Density and volume per atom for a set of crystals that contain ruthenium

Listed are 13 crystals that contain ruthenium and their density and volume per atom. The calculations used PBE and were carried out in the unnamed code. The mean atomic mass is given for reference. It is derived from the formula, not computed.

```
crystal,structure,density (g/cm³),mean atomic mass (u),volume per atom (Å³)
RuC2,I4_1/amd,8.1,41.7,8.6
RuWO4,C2/m,8.7,58.2,11.1
Ca2RuO3,P-3m1,5.2,38.2,12.3
Al3CoRu2,P-3m1,7.3,57.0,13.0
CoRu4,P6_3/mmc,11.6,92.6,13.3
Ir2Ru,P6_3/mmc,18.8,161.8,14.3
PdRu5Si,P4/mmm,10.5,91.4,14.4
TaRu5,P4/mmm,13.0,114.4,14.6
PtRu3,Pm-3n,14.1,124.6,14.6
AlRu,rock salt,6.9,64.0,15.5
Al6Ru,Cmcm,3.9,37.6,15.9
AlRu,zinc blende,5.0,64.0,21.2
K3RuW,P4/mmm,3.3,80.4,40.3
```

Among these crystals, Ir2Ru has the highest density (18.8 g/cm³) and K3RuW the lowest density (3.3 g/cm³). Crystals with a higher mean atomic mass tend to have a higher density as well. K3RuW and RuC2 go against this. Although K3RuW has the higher mean atomic mass of the two (80.4 u and 41.7 u), its density of 3.3 g/cm³ is lower than the 8.1 g/cm³ of RuC2. K3RuW is less dense than RuC2 despite its heavier atoms. Each atom simply takes up more room, 40.3 Å³ against 8.6 Å³. Likewise, AlRu (zinc blende) has a higher mean atomic mass than Al3CoRu2 (64.0 u against 57.0 u), while its density is lower (5.0 g/cm³ against 7.3 g/cm³). The lower density of AlRu (zinc blende) comes from the space its atoms occupy. They need 21.2 Å³ each, compared with 13.0 Å³ for Al3CoRu2, and this outweighs their greater mass. Crystals that contain aluminium, 4 in all, average 5.8 g/cm³ in density, against 10.4 g/cm³ for the rest.